For 6 crystals that contain nickel, the elastic constant C44 and c-axis Drude plasma energy were calculated with PBE using VASP 6.6.1, and the results are given below.

| crystal | structure | C44 (GPa) | c-axis Drude plasma energy (eV) |
|---|---|---|---|
| AlNi | R-3m | 62.9 | 5.60 |
| NiCuSn | I4/mmm | 59.4 | 4.53 |
| CoNiCu | I4mm | 112.4 | 5.76 |
| AlNiAgPt | P4mm | 79.3 | 5.41 |
| LaAl3Ni | I4mm | 51.0 | 4.08 |
| FeNi | P4/mmm | 122.0 | 6.16 |

- As a tendency, the c-axis Drude plasma energy increases with the elastic constant C44, so crystals with a higher elastic constant C44 mostly show a higher c-axis Drude plasma energy.
- Compared with AlNi, AlNiAgPt has a higher elastic constant C44 (79.3 GPa against 62.9 GPa) but a lower c-axis Drude plasma energy (5.41 eV against 5.60 eV), which runs against the trend.
- The c-axis Drude plasma energy ranges from 4.08 eV for LaAl3Ni to 6.16 eV for FeNi.